# Band gap, electron affinity and ionisation energy computed for sheets that contain selenium

The table lists 8 sheets that contain selenium with their band gap, electron affinity and ionisation energy. Every value comes from my PBE+rVV10L calculations in VASP 6.6.1. The structures themselves come from an earlier relaxation with PBE+D3(BJ).

```
crystal,form,band gap (eV),electron affinity (eV),ionisation energy (eV)
Sn3Se4S2,2 layers,0.742,5.3,6.02
ZrSe2,2 layers,0.242,5.3,5.50
HfSe2,2 layers,0.394,5.1,5.46
Bi2TeSe2,"parallel, Se over Te",0.697,4.8,5.52
SrSbSe3,2 layers,1.318,4.7,5.97
PtSe2,"parallel, Se over a deeper Se",0.203,4.6,4.84
As2Se3,4 layers,0.610,4.5,5.12
GaSe,2 layers,1.469,4.0,5.51
```

Of all the crystals here, GaSe has the largest band gap, 1.469 eV, and PtSe2 the smallest band gap, 0.203 eV. Where the band gap is larger, the ionisation energy is mostly higher as well. Compare As2Se3 with ZrSe2. The band gap of As2Se3 is 0.610 eV, that of ZrSe2 0.242 eV, but the ionisation energy of As2Se3, 5.12 eV, is lower than that of ZrSe2, 5.50 eV.